# Density of states near the Fermi level and Fermi velocity across crystals of two elements

The table below covers 11 crystals of two elements. The density of states near the Fermi level and Fermi velocity in it were calculated with PBEsol+SOC, using FLEUR. We took the structures as relaxed with PBE and then ran the calculations on them. Keep in mind that the mean atomic mass comes from the formula, not from the calculations.

```
crystal   structure  DOS within 0.2 eV of the Fermi level (states/eV per atom)  mean Fermi velocity (×10⁵ m/s)  mean atomic mass (u)
SrSi           Cmcm                                                       0.39                            3.82                  57.9
Ta2Ag     CdI2 type                                                       0.78                            4.61                 156.6
WC          WC type                                                       0.16                            4.73                  97.9
WGe         WC type                                                       0.30                            4.47                 128.2
InCd        WC type                                                       0.46                           12.51                 113.6
TiZn3    Cu3Au type                                                       0.82                            3.48                  61.0
Al2Ga     CdI2 type                                                       0.39                           14.35                  41.2
CdAg        WC type                                                       0.32                           12.45                 110.1
ZnIn        WC type                                                       0.39                           12.51                  90.1
IrSn2      fluorite                                                       0.46                            6.71                 143.2
CdPd        WC type                                                       0.42                            7.68                 109.4
```

Among these crystals, TiZn3 has the highest density of states near the Fermi level, 0.82 states/eV per atom, while WC has the lowest, 0.16 states/eV per atom. If you try to match density of states near the Fermi level against mean atomic mass, nothing systematic comes out here.